# Table of elastic constant C44 and minimum optical phonon frequency for crystals of space group R3m

For 16 crystals of space group R3m, the table lists elastic constant C44 and minimum optical phonon frequency as calculated at the PET-MAD-S 1.6 level in UPET.

```json
[
  {"crystal": "SiSn3C", "C44 (GPa)": 5, "min. optical phonon at Γ (cm⁻¹)": 21.81},
  {"crystal": "Sr2ClF3", "C44 (GPa)": 16, "min. optical phonon at Γ (cm⁻¹)": 67.40},
  {"crystal": "GaIn4Sb2As3", "C44 (GPa)": 22, "min. optical phonon at Γ (cm⁻¹)": 28.40},
  {"crystal": "Ga4Sb2PN", "C44 (GPa)": 27, "min. optical phonon at Γ (cm⁻¹)": 36.96},
  {"crystal": "GaIn6P7", "C44 (GPa)": 28, "min. optical phonon at Γ (cm⁻¹)": 30.60},
  {"crystal": "Ga2SbAs", "C44 (GPa)": 31, "min. optical phonon at Γ (cm⁻¹)": 55.45},
  {"crystal": "Au4PbP10", "C44 (GPa)": 39, "min. optical phonon at Γ (cm⁻¹)": 49.18},
  {"crystal": "GeSn5C4", "C44 (GPa)": 44, "min. optical phonon at Γ (cm⁻¹)": 40.47},
  {"crystal": "InBN2", "C44 (GPa)": 49, "min. optical phonon at Γ (cm⁻¹)": 161.53},
  {"crystal": "ZrHf2PC", "C44 (GPa)": 71, "min. optical phonon at Γ (cm⁻¹)": 84.96},
  {"crystal": "Ti2Si3C5", "C44 (GPa)": 74, "min. optical phonon at Γ (cm⁻¹)": 103.08},
  {"crystal": "AlGa4N5", "C44 (GPa)": 99, "min. optical phonon at Γ (cm⁻¹)": 91.99},
  {"crystal": "Y2Sc4InN7", "C44 (GPa)": 119, "min. optical phonon at Γ (cm⁻¹)": 76.60},
  {"crystal": "Ti4MoC2N3", "C44 (GPa)": 163, "min. optical phonon at Γ (cm⁻¹)": 81.97},
  {"crystal": "Ti4TaC2N3", "C44 (GPa)": 189, "min. optical phonon at Γ (cm⁻¹)": 98.12},
  {"crystal": "ZrTa4W3C8", "C44 (GPa)": 192, "min. optical phonon at Γ (cm⁻¹)": 50.73}
]
```

Of all entries, InBN2 shows the highest minimum optical phonon frequency (161.53 cm⁻¹) and SiSn3C the lowest (21.81 cm⁻¹). I see a general tendency for minimum optical phonon frequency and elastic constant C44 to increase together. InBN2 and ZrTa4W3C8 go against this: InBN2 has the higher minimum optical phonon frequency of the two (161.53 cm⁻¹ against 50.73 cm⁻¹), yet its elastic constant C44 is lower (49 GPa against 192 GPa). Taking only the 6 crystals that contain nitrogen, the mean minimum optical phonon frequency is 91.19 cm⁻¹, compared with 53.21 cm⁻¹ for all other entries.